### Crystals that contain manganese: calculated maximum atomic spin moments

For 14 crystals that contain manganese, the maximum atomic spin moments were computed with r2SCAN. The program used was VASP. The table summarises the results. It should be mentioned that the crystal structures were taken from an earlier relaxation with PBE+U. The column of mean atomic masses requires no calculation of this kind, since it is determined by the formula alone.

| crystal | structure | max. spin moment of an atom (μB) | mean atomic mass (u) |
|---|---|---|---|
| Na4Li2MnO4 | P4_2/nmc | 4.42 | 20.4 |
| Mn6CrSbO12 | C2/m | 3.89 | 34.8 |
| K2MnInF6 | Fm-3m | 4.52 | 36.2 |
| Cs2MnSe2O6 | R-3m | 4.58 | 52.2 |
| MgMn4CoO8 | F222 | 3.73 | 30.8 |
| BaNbMn4O8 | P4/m | 3.84 | 41.3 |
| SrMn3Ir4O12 | Im-3 | 3.93 | 60.7 |
| V2MnCuO6 | R3 | 4.39 | 31.6 |
| Mn2GaFeO5 | P6_3/mmc | 4.40 | 35.0 |
| SrMnSi2O7 | Cmcm | 2.55 | 28.2 |
| MnInO3 | P6_3cm | 3.68 | 43.6 |
| Mn3FeP4O16 | Pm | 4.17 | 25.0 |
| ScMn4O8 | P6_3mc | 4.38 | 30.2 |
| Mn2Cu3SbO6 | C2/m | 4.53 | 43.2 |

We find no clear connection between mean atomic mass and maximum atomic spin moment among these crystals. Compare MnInO3 with Mn2Cu3SbO6. With a mean atomic mass of 43.6 u and 43.2 u respectively, they are very close in this respect, whereas the maximum atomic spin moment is 3.68 μB for MnInO3 and 4.53 μB for Mn2Cu3SbO6.